The outward shift of the neighbours and maximum shift of a host atom of point defects in crystals that contain nitrogen

The table below lists the outward shift of the neighbours and maximum shift of a host atom of 14 point defects in crystals that contain nitrogen, all calculated with PET-OMat-S in UPET.

| crystal | crystal structure | defect | mean outward shift of neighbours (Å) | max. shift of a host atom (Å) |
|---|---|---|---|---|
| ZrHf6TiC2N6 | Pm | C-on-N antisite (site 1 of 6), cell of 32 atoms | 0.0 | 0.021 |
| HfTa2Nb3N6 | Amm2 | Nb-on-Ta antisite (site 2 of 2), cell of 24 atoms | 0.0 | 0.020 |
| Al3AsPN | Imm2 | Al-on-P antisite, cell of 30 atoms | 0.2 | 0.310 |
| ScAlInN3 | P3m1 | N vacancy (next to 3 Al and 3 In), cell of 23 atoms | 0.0 | 0.161 |
| Ti2CN | R-3m | C vacancy, cell of 27 atoms | 0.1 | 0.103 |
| Nb3MoN4 | P-6m2 | Mo-on-Nb antisite (site 2 of 2), cell of 32 atoms | 0.0 | 0.039 |
| NbMo3CN3 | P3m1 | Nb-on-Mo antisite (site 1 of 3), cell of 32 atoms | 0.0 | 0.063 |
| Al4Ga3InN8 | Pm | Ga-on-Al antisite (site 1 of 4), cell of 32 atoms | 0.1 | 0.057 |
| Hf4Al2CN | P-3m1 | C-on-N antisite, cell of 32 atoms | 0.0 | 0.011 |
| AlGaIn2N4 | Cm | In-on-Ga antisite (site 1 of 2), cell of 32 atoms | 0.2 | 0.162 |
| AlGa2In2N5 | R3m | In vacancy (site 2 of 2), cell of 39 atoms | 0.1 | 0.133 |
| Al5BP2N4 | P3m1 | Al-on-P antisite (3-fold site), cell of 36 atoms | 0.1 | 0.231 |
| NbCrN | P4/nmm | Cr-on-Nb antisite, cell of 24 atoms | -0.1 | 0.079 |
| Sc8N5 | R-3m | Sc vacancy (site 1 of 4), cell of 51 atoms | 0.1 | 0.132 |

Where the maximum shift of a host atom is larger, the outward shift of the neighbours is mostly larger too. For the N vacancy in ScAlInN3 and the Ga-on-Al antisite in Al4Ga3InN8 the tendency does not hold. With 0.161 Å, the maximum shift of a host atom of the N vacancy in ScAlInN3 is larger than the 0.057 Å of the Ga-on-Al antisite in Al4Ga3InN8, yet its outward shift of the neighbours, 0.0 Å, is smaller than 0.1 Å.